**Computed maximum atomic spin moment and maximum gap near the Fermi level across point defects in crystals that contain iodine**

The table lists the maximum atomic spin moment and maximum gap near the Fermi level of 15 point defects in crystals that contain iodine, calculated with HSE06 in VASP 6.6.1. Prior to these calculations, the structures were relaxed with PBEsol.

```
crystal      crystal structure                                      defect  max. spin moment of an atom (μB)  max. gap near the Fermi level (eV)
Cs2SnI5Br                 I4mm   I vacancy (site 2 of 2), cell of 35 atoms                               0.1                                 1.7
MgI2                         –   Mg-on-I antisite, sheet, cell of 36 atoms                               0.1                                 1.7
Cs2SnI3Cl3                 R3m  Cs vacancy (site 1 of 2), cell of 35 atoms                               0.1                                 1.5
NaI                  rock salt                  Te-doped, cell of 32 atoms                               0.4                                 3.7
AsI3                         –           Zr-doped, sheet, cell of 32 atoms                               0.6                                 1.9
CsTlICl                   P4mm                 I vacancy, cell of 31 atoms                               0.0                                 2.1
Cs2Mg2I3Br3              P-6m2                  Cu-doped, cell of 30 atoms                               0.5                                 3.0
RbKIBr                  P4/mmm                 I vacancy, cell of 31 atoms                               0.0                                 3.9
Cs2IBr                  P4/mmm                  Se-doped, cell of 32 atoms                               0.5                                 2.6
MgIBr                        –           Te-doped, sheet, cell of 36 atoms                               0.4                                 3.2
Cs2ZrI6                  Fm-3m                                      25% Ba                               0.6                                 2.1
Na6ICl5                   Cmmm  Na vacancy (site 1 of 4), cell of 23 atoms                               0.2                                 5.2
PbI2                         –           Bi-doped, sheet, cell of 36 atoms                               0.3                                 2.6
CrH12IN4Cl2               C2/m          I-on-Cl antisite, cell of 40 atoms                               3.0                                 3.6
CdI2                         –                              4.17% S, sheet                               0.5                                 2.3
```

The Na vacancy in Na6ICl5 shows the largest maximum gap near the Fermi level, 5.2 eV, while the Cs vacancy in Cs2SnI3Cl3 shows the smallest maximum gap near the Fermi level, 1.5 eV. In these data, the maximum atomic spin moment gives no clear indication of the maximum gap near the Fermi level.